# Crystals that contain tellurium and their maximum zone-centre phonon frequency without LO shift, volume per atom, density and minimum optical phonon frequency

This table contains 7 crystals that contain tellurium. Their maximum zone-centre phonon frequency without LO shift, volume per atom, density and minimum optical phonon frequency were computed with r2SCAN+D3(BJ) in VASP 6.6.1.

```
crystal           max. phonon at Γ, no LO shift (cm⁻¹)  volume per atom (Å³)  density (g/cm³)  min. optical phonon at Γ (cm⁻¹)
MoTeSe (P-6m2)                                   342.1                 22.80              7.3                            25.38
BiSbTe3 (P2/m)                                   162.5                 33.92              7.0                            35.74
BiTeBr (Pnma)                                    154.2                 33.66              6.8                            18.51
ZrTe2 (R-3m)                                     224.7                 31.21              6.1                            15.42
Sb4Te4SeS (P2/m)                                 189.3                 30.32              6.1                            42.62
GaInTe3 (Cmc2_1)                                 229.3                 32.19              5.9                            25.62
Al4TeSeS2 (P3m1)                                 472.6                 24.65              3.2                            22.23
```

As a rule, crystals whose volume per atom is larger have a lower maximum zone-centre phonon frequency without LO shift. An exception is formed by GaInTe3 and Sb4Te4SeS: GaInTe3 has the larger volume per atom (32.19 Å³ against 30.32 Å³), yet its maximum zone-centre phonon frequency without LO shift is higher (229.3 cm⁻¹ against 189.3 cm⁻¹).